I calculated the volume per atom, maximum zone-centre phonon frequency without LO shift and density of 6 crystals that contain ruthenium with MACE-MPA-0, using MACE, and put the results in the table below. I didn't compute the mean atomic mass. It is simply worked out from the formula.

| crystal | volume per atom (Å³) | max. phonon at Γ, no LO shift (cm⁻¹) | mean atomic mass (u) | density (g/cm³) |
|---|---|---|---|---|
| Ni3RuSi8 (Cmmm) | 13.894 | 355 | 42 | 5.00 |
| CoRuH3 (Cmcm) | 6.836 | 1358 | 33 | 7.92 |
| Zr2Ru2AsP (P-6) | 16.024 | 318 | 82 | 8.47 |
| NiPd2RuGe2 (P-4m2) | 14.765 | 259 | 86 | 9.71 |
| CuRu (P3m1) | 13.139 | 236 | 82 | 10.40 |
| Pt3Ru5 (P-6m2) | 14.561 | 225 | 136 | 15.55 |

Of all the entries, CoRuH3 comes out with the highest maximum zone-centre phonon frequency without LO shift (1358 cm⁻¹), while the lowest maximum zone-centre phonon frequency without LO shift belongs to Pt3Ru5 (225 cm⁻¹). As a rough trend, the entries with a higher maximum zone-centre phonon frequency without LO shift have a lower density. It doesn't hold for every pair. For CoRuH3 I get a maximum zone-centre phonon frequency without LO shift of 1358 cm⁻¹ and a density of 7.92 g/cm³, for Ni3RuSi8 a maximum zone-centre phonon frequency without LO shift of 355 cm⁻¹ and a density of 5.00 g/cm³, so CoRuH3 has the higher maximum zone-centre phonon frequency without LO shift but its density is higher.